# The net spin moment per atom and band gap of crystals that contain iron

For 9 crystals that contain iron, the table gives the net spin moment per atom and band gap. These are calculated values, obtained with HSE06 in VASP. All calculations start from structures relaxed with PBEsol.

| crystal | structure | net moment per atom (μB) | band gap (eV) |
|---|---|---|---|
| Fe2SbTe | P-6m2 | 1.122 | 0.000 |
| BaHfFe2O6 | R3 | 0.000 | 3.382 |
| Na2FeSnS4 | I-42m | 0.000 | 2.084 |
| TaFeO4 | I-4m2 | 0.000 | 3.450 |
| BaTiFe2O6 | R3 | 0.000 | 3.057 |
| Fe2N | P-3m1 | 2.157 | 0.000 |
| Fe2SbSe | P-6m2 | 1.140 | 0.000 |
| MnFeO3 | R3c | 1.737 | 0.000 |
| TlFe3Te3 | P6_3/m | 1.109 | 0.000 |

The net spin moment per atom and the band gap tend to move in opposite directions, so a larger net spin moment per atom usually comes with a smaller band gap.